We calculated the Debye temperature, shear modulus, Poisson's ratio and elastic constant C44 of 7 crystals of space group P-3m1 with CHGNet 0.3.0. The calculations used the chgnet package. The table gives the results.

| crystal | elastic Debye temperature (K) | shear modulus (GPa) | Poisson's ratio | C44 (GPa) |
|---|---|---|---|---|
| BaCd2Sb2 | 34.7 | 0.65 | 0.479 | 0.5 |
| Pb3Te2Se | 65.5 | 3.06 | 0.452 | 3.0 |
| MgBe2As2 | 239.5 | 12.63 | 0.430 | 4.6 |
| MgBe2P2 | 362.9 | 17.70 | 0.100 | 7.0 |
| Tl2SnF6 | 137.3 | 7.54 | 0.334 | 7.2 |
| La2O3 | 216.5 | 17.34 | 0.428 | 35.0 |
| MgBe2N2 | 945.5 | 96.18 | 0.271 | 95.8 |

MgBe2N2 has the highest Debye temperature, 945.5 K. BaCd2Sb2 has the lowest Debye temperature, 34.7 K. A trend links the two properties. When the Debye temperature is higher, the shear modulus is usually higher as well.

MgBe2As2 and La2O3 go against this trend. The Debye temperature of MgBe2As2 is higher (239.5 K against 216.5 K). Yet its shear modulus is lower: 12.63 GPa against 17.34 GPa. Consider MgBe2N2 945.5 K, MgBe2P2 362.9 K, MgBe2As2 239.5 K. Here one element is replaced by the next one down its group. Each step lowers the Debye temperature.